## Calculated band gaps for crystals of space group P-3m1 that contain oxygen

For this table I ran VASP with r2SCAN+SOC on 6 crystals of space group P-3m1 that contain oxygen and took their band gaps from the output. I should mention that the geometries were relaxed beforehand with PBEsol. Unlike the other columns, the mean atomic mass needs no calculation. The formula determines it.

| crystal | band gap (eV) | mean atomic mass (u) |
|---|---|---|
| GdLuO3 | 4.36 | 76.04 |
| Pr2SeO2 | 0.00 | 78.56 |
| Lu2O3 | 4.54 | 79.59 |
| Gd2O3 | 4.13 | 72.50 |
| Pr2SO2 | 0.00 | 69.18 |
| Pr2TeO2 | 0.00 | 88.28 |

As far as I can tell, knowing the mean atomic mass of a crystal in this set tells you little about its band gap. Split by whether they contain praseodymium, the crystals give mean band gaps of 0.00 eV (those 3) and 4.34 eV (the rest).